## Table: Young's modulus and bulk modulus, crystals that contain aluminium

For each of 19 crystals that contain aluminium, the Young's modulus and bulk modulus were calculated with MACE-MPA-0, using MACE, and are entered in the table.

| crystal | structure | Young's modulus (GPa) | bulk modulus (GPa) |
|---|---|---|---|
| AlN | NiAs type | 542.9 | 274.07 |
| MnAl2B6 | C2/m | 288.3 | 246.36 |
| Ti3AlN4 | R-3m | 367.4 | 237.02 |
| V3Al2MoN2 | P3m1 | 245.7 | 211.24 |
| MnAlFeCo | F-43m | 254.0 | 178.95 |
| AlIn3O6 | R3 | 196.6 | 165.05 |
| ScAl2InN4 | I-4 | 176.9 | 155.54 |
| SrAl2PbO6 | P4/mmm | 154.4 | 128.95 |
| Hf3V2Al3 | P6_3/mcm | 112.9 | 127.34 |
| AlB3P4 | P-43m | 140.6 | 110.94 |
| CrAlCoSb | P2_1 | 98.1 | 104.12 |
| YAl3P2N2 | Cm | 94.8 | 91.02 |
| Lu4NbAlO10 | Cc | 112.4 | 88.91 |
| Al3GaIn2P6 | Cm | 101.3 | 84.75 |
| AlAuS2 | R-3m | 82.5 | 81.81 |
| AlGa2SbAs2 | Pm | 73.6 | 57.71 |
| BaSrAl8 | Cmmm | 71.7 | 54.93 |
| Al3In | Cu3Au type | 40.9 | 53.67 |
| Al3GaIn6B2Sb12 | P1 | 49.8 | 46.59 |

Range of bulk modulus: from 46.59 GPa for Al3GaIn6B2Sb12 up to 274.07 GPa for AlN. There is a general tendency here for a higher Young's modulus to go with a higher bulk modulus. Against the trend, Lu4NbAlO10 has a bulk modulus of 88.91 GPa, lower than the 104.12 GPa of CrAlCoSb, even though its Young's modulus of 112.4 GPa is higher than the 98.1 GPa of CrAlCoSb. Taking only the 5 crystals that contain nitrogen gives a mean bulk modulus of 193.78 GPa. All other entries give 109.29 GPa.